# Calculated Poisson's ratio and volume per atom of crystals that contain indium

Using PET-OMat-S+D3(BJ) in UPET 0.3.1, we obtain the Poisson's ratio and volume per atom of 9 crystals that contain indium. The table below lists the results.

| crystal | Poisson's ratio | volume per atom (Å³) |
|---|---|---|
| Ga3InSe3S (P3m1) | 0.245 | 24.8 |
| Al2Ga5InSb8 (Cm) | 0.278 | 29.7 |
| InPS4 (I-4) | 0.277 | 23.6 |
| GaInTeSe (R3m) | 0.248 | 29.4 |
| AlInBiAs (R3m) | 0.288 | 30.3 |
| Sc7InN8 (P2/m) | 0.209 | 11.4 |
| In2IBr (Amm2) | 0.293 | 33.8 |
| GaIn2As2P (I-4m2) | 0.298 | 25.7 |
| GaInSeS (Cm) | 0.264 | 23.8 |

In2IBr has the largest volume per atom in the table, 33.8 Å³, and Sc7InN8 has the smallest, 11.4 Å³. On the whole, the Poisson's ratio rises with the volume per atom, with some exceptions. The tendency does not hold for Ga3InSe3S and InPS4. With 24.8 Å³ against 23.6 Å³, Ga3InSe3S has the larger volume per atom, yet its Poisson's ratio is lower: 0.245 against 0.277. Likewise, Al2Ga5InSb8 has a larger volume per atom than GaIn2As2P (29.7 Å³ versus 25.7 Å³) and still has a Poisson's ratio that is lower, with 0.278 against 0.298.

Some of these crystals exist only on paper, and calculations of this kind do not show which of them can be made.